Crystals that contain cobalt: formation energy and mean nearest-neighbour distance

The formation energy and mean nearest-neighbour distance given here for 9 crystals that contain cobalt are computed values. They come from PBE calculations carried out with VASP 6.6.1. Unlike the other columns, the mean atomic mass is not computed. It is fixed by the composition. Some of these crystals exist only on paper. Calculations of this kind do not show whether all of them can be made.

```
crystal              formation energy (eV/atom)  mean nearest-neighbour distance (Å)  mean atomic mass (u)
CoBiO3 (P4mm)                           -0.9983                                1.972                    63
YZrCo6B4 (P6/mmm)                       -0.5260                                2.196                    48
CoPtRu2Si8 (P4mm)                       -0.3616                                2.403                    57
Ta3AlCo8 (C2/m)                         -0.2952                                2.481                    87
Al3CoNiCu (P3m1)                        -0.4829                                2.486                    44
InFe2Co4Ge (P4/nmm)                     -0.0593                                2.505                    67
Ti2Co3Mo3 (Amm2)                         0.0964                                2.539                    70
MnFe2CoPd8 (Pmm2)                       -0.1120                                2.692                    90
La2CoNiTe6 (R-3)                        -0.7632                                2.784                   116
```

The mean nearest-neighbour distance generally increases with the mean atomic mass. This holds for most, though not necessarily all, of the crystals. The trend does not hold for CoBiO3 and Al3CoNiCu. CoBiO3 has a higher mean atomic mass than Al3CoNiCu (63 u and 44 u). Its mean nearest-neighbour distance of 1.972 Å is still smaller than the 2.486 Å of Al3CoNiCu.